# Band gaps of crystals that contain titanium

Using GPAW 26.7.0 with LDA, the band gaps were calculated for 10 crystals that contain titanium. The table below shows what came out. Before these calculations, the crystal structures had been relaxed with PBEsol. The mean atomic mass is given for reference. It follows from the formula and is not something the calculations produce.

```
crystal,band gap (eV),mean atomic mass (u)
TiPtSiGe (Pm),0.000,85.92
ZrTiGe (Cmcm),0.000,70.57
TiNbCr2C2 (P4mm),0.000,44.80
Zr2HfTi2N5 (Immm),0.000,52.67
Hf2TiVO8 (C222),0.000,48.65
Ba3Ti2SnO9 (P4/mmm),1.775,51.36
NaLaTi2O6 (Amm2),1.921,35.36
Ba2SrTi3O9 (Pm),2.003,43.32
ZrTiO4 (Pmma),2.007,33.85
BaTiO3 (Amm2),2.039,46.64
```

There is a tendency in the table: where the band gap is larger, the mean atomic mass is usually lower. It is a tendency, not a strict law, so some crystals may not follow it. Ba3Ti2SnO9 does not follow this pattern. Its band gap of 1.775 eV is larger than the 0.000 eV of TiNbCr2C2, yet its mean atomic mass, 51.36 u, is higher than that of TiNbCr2C2 (44.80 u). Likewise, BaTiO3 and NaLaTi2O6 do not fit the tendency. The band gap of BaTiO3 (2.039 eV) is larger than that of NaLaTi2O6 (1.921 eV), while the mean atomic mass of BaTiO3 (46.64 u) is higher than the mean atomic mass of NaLaTi2O6 (35.36 u). We can split the table into two groups. The 6 crystals that contain oxygen have an average band gap of 1.624 eV, and the other crystals average 0.000 eV.

Measured band gaps are usually larger than those calculated with LDA.